Volume per atom and refractive index at 193 nm of crystals that contain lutetium

The table lists volume per atom and refractive index at 193 nm for 8 crystals that contain lutetium, calculated with PBEsol in GPAW 26.7.0. Calculations of this kind cannot tell whether each crystal can be made, and some of them exist only on paper.

| crystal | structure | volume per atom (Å³) | refractive index at 193 nm |
|---|---|---|---|
| LaLuO3 | Pnma | 14.418 | 2.812 |
| Lu3AlN | Pm-3m | 19.215 | 1.433 |
| Lu5YAl2N2 | I4/mmm | 19.524 | 1.320 |
| Lu2YAlN | P4/mmm | 19.837 | 1.230 |
| LuY2AlN | P4/mmm | 20.444 | 1.259 |
| Lu3ScSb4 | Pm-3m | 26.250 | 1.556 |
| LuYO3 | Pnma | 13.273 | 2.680 |
| LuYN2 | P-3m1 | 13.632 | 2.434 |

LaLuO3 has the highest refractive index at 193 nm (2.812), Lu2YAlN the lowest refractive index at 193 nm (1.230). Where the refractive index at 193 nm is higher, the volume per atom is mostly smaller. The trend does not hold for Lu3ScSb4 and Lu5YAl2N2. Lu3ScSb4 has the higher refractive index at 193 nm, 1.556 against 1.320, but its volume per atom is larger, 26.250 Å³ against 19.524 Å³.